The values in the table are the change in volume per atom, substitution energy and distance to the site's neighbours of 10 bismuth-doped crystals, each calculated with r2SCAN in VASP.

```json
[
  {"crystal": "Ta3CN2", "crystal structure": "R32", "defect": "Bi-doped, cell of 24 atoms", "change in volume (%)": 3.63, "substitution energy (eV)": 6.154, "mean distance to neighbours (Å)": 2.4859},
  {"crystal": "ZrTi2N3", "crystal structure": "P-3m1", "defect": "Bi-doped, cell of 24 atoms", "change in volume (%)": 3.34, "substitution energy (eV)": 8.226, "mean distance to neighbours (Å)": 2.3681},
  {"crystal": "Al", "crystal structure": "fcc", "defect": "Bi-doped, cell of 36 atoms", "change in volume (%)": 3.34, "substitution energy (eV)": 2.062, "mean distance to neighbours (Å)": 2.9806},
  {"crystal": "YAl2Ge2", "crystal structure": "P-3m1", "defect": "Bi-doped, cell of 30 atoms", "change in volume (%)": 3.06, "substitution energy (eV)": 1.530, "mean distance to neighbours (Å)": 2.7847},
  {"crystal": "AlRu", "crystal structure": "CsCl type", "defect": "Bi-doped, cell of 32 atoms", "change in volume (%)": 2.97, "substitution energy (eV)": 2.722, "mean distance to neighbours (Å)": 2.8135},
  {"crystal": "Ti2Si3Ge", "crystal structure": "P2", "defect": "Bi-doped, cell of 36 atoms", "change in volume (%)": 2.42, "substitution energy (eV)": 1.992, "mean distance to neighbours (Å)": 2.8239},
  {"crystal": "GeSb2Te4", "crystal structure": "R-3m", "defect": "Bi-doped, cell of 28 atoms", "change in volume (%)": 2.35, "substitution energy (eV)": -0.540, "mean distance to neighbours (Å)": 3.1227},
  {"crystal": "CaSe", "crystal structure": "rock salt", "defect": "Bi-doped, cell of 32 atoms", "change in volume (%)": 0.90, "substitution energy (eV)": 5.728, "mean distance to neighbours (Å)": 3.0304},
  {"crystal": "CdHg2Te3", "crystal structure": "P3m1", "defect": "Bi-doped, cell of 24 atoms", "change in volume (%)": 0.30, "substitution energy (eV)": 1.353, "mean distance to neighbours (Å)": 2.8461},
  {"crystal": "Hg2TeS", "crystal structure": "R3m", "defect": "Bi-doped, cell of 28 atoms", "change in volume (%)": 0.28, "substitution energy (eV)": 1.252, "mean distance to neighbours (Å)": 2.8023}
]
```

The substitution energy ranged from −0.540 eV for Bi-doped GeSb2Te4 to 8.226 eV for Bi-doped ZrTi2N3. Broadly, the crystals with the larger changes in volume per atom were also those with the higher substitution energies. A counterexample came from Bi-doped YAl2Ge2 and Bi-doped CaSe: with 3.06 % the change in volume per atom of Bi-doped YAl2Ge2 was larger than the 0.90 % of Bi-doped CaSe, but its substitution energy of 1.530 eV was lower than 5.728 eV.

Each defect carried no charge, and its energy was counted relative to the pure elements with which atoms were exchanged.